# Calculated Debye temperature, bulk modulus and band gap of crystals that contain calcium

I've put the Debye temperature, bulk modulus and band gap of 11 crystals that contain calcium into the table below. The figures come from PBEsol calculations run in GPAW 26.7.0.

| crystal | structure | elastic Debye temperature (K) | bulk modulus (GPa) | band gap (eV) |
|---|---|---|---|---|
| Rb2Ca2BrCl5 | Cmmm | 223.7 | 26 | 4.6 |
| CaHgF4 | P4/mmm | 295.6 | 93 | 2.5 |
| K2Ca2SbAs | P4mm | 196.2 | 21 | 1.5 |
| SrCaMg4Sb4 | C2/m | 277.7 | 42 | 0.8 |
| CaMgGe | half-Heusler | 357.7 | 44 | 0.6 |
| Ca3SnTe4 | Pm-3m | 231.0 | 42 | 0.4 |
| CaMoSe4 | I4_1/a | 143.4 | 37 | 0.0 |
| CaAl2 | cubic Laves | 506.4 | 59 | 0.0 |
| BaCa3 | Fm-3m | 176.9 | 15 | 0.0 |
| CaPd | CsCl type | 232.1 | 63 | 0.0 |
| CaHg | CsCl type | 194.4 | 42 | 0.0 |

CaHgF4 has the highest bulk modulus in the table, at 93 GPa, and BaCa3 the lowest, at 15 GPa. There is a general tendency for the Debye temperature to be higher where the bulk modulus is higher. Take CaHgF4 and CaAl2, which do not fit: the bulk modulus of CaHgF4 is higher (93 GPa, against 59 GPa for CaAl2), whilst its Debye temperature is lower (295.6 K, against 506.4 K). The band gaps from PBEsol are typically on the low side compared with measurements.